Computed density of states near the Fermi level, change in volume per atom and distance to the site's neighbours, point defects in crystals that contain magnesium

The table gives density of states near the Fermi level, change in volume per atom and distance to the site's neighbours for 13 point defects in crystals that contain magnesium, calculated with r2SCAN in VASP 6.6.1.

```
crystal,crystal structure,defect,DOS within 0.4 eV of the Fermi level (states/eV per atom),change in volume (%),mean distance to neighbours (Å)
Li4Mg3Cd,R-3m,"Cu-doped, cell of 32 atoms",0.348,-2.8,2.7607
Mg,fcc,"Au-doped, cell of 27 atoms",0.430,-2.7,3.0653
BaMg2,P6_3/mmc,"La-doped, cell of 36 atoms",0.789,-1.6,3.8260
Mg2Pb,antifluorite,"Cu-doped, cell of 24 atoms",0.133,-1.5,2.8798
Mg5In,P-62m,"Si-doped, cell of 36 atoms",0.373,-1.3,3.0930
MgZrInC,P-6m2,"O-doped, cell of 32 atoms",0.266,-1.0,2.3418
MgAu,CsCl type,"Pd-doped, cell of 32 atoms",0.259,-0.7,2.8022
Mg16ScAl12,I-43m,"Ag-doped, cell of 29 atoms",0.358,-0.7,3.2451
MgZn2,cubic Laves,"Hf-doped, cell of 24 atoms",0.288,0.1,3.0137
LiMg7,P-6m2,25% Zr,0.410,0.7,3.1419
MgHfB4,Pmmm,"Cd-doped, cell of 24 atoms",0.188,1.6,2.5680
MgPt5P,P4/mmm,"Pb-doped, cell of 28 atoms",0.302,1.9,2.8758
MgAl2Cu,Cmcm,25% Au,0.258,2.7,2.6691
```

The distance to the site's neighbours ranges from 2.3418 Å for O-doped MgZrInC to 3.8260 Å for La-doped BaMg2. On the whole, the density of states near the Fermi level is higher where the distance to the site's neighbours is larger. Cu-doped Mg2Pb and O-doped MgZrInC are an exception. The distance to the site's neighbours of Cu-doped Mg2Pb, 2.8798 Å, exceeds that of O-doped MgZrInC, 2.3418 Å, yet the density of states near the Fermi level of Cu-doped Mg2Pb is lower: 0.133 states/eV per atom against 0.266 states/eV per atom. Likewise for Ag-doped Mg16ScAl12 and Au-doped Mg. The distance to the site's neighbours of Ag-doped Mg16ScAl12 is larger (3.2451 Å against 3.0653 Å), but its density of states near the Fermi level is lower (0.358 states/eV per atom against 0.430 states/eV per atom).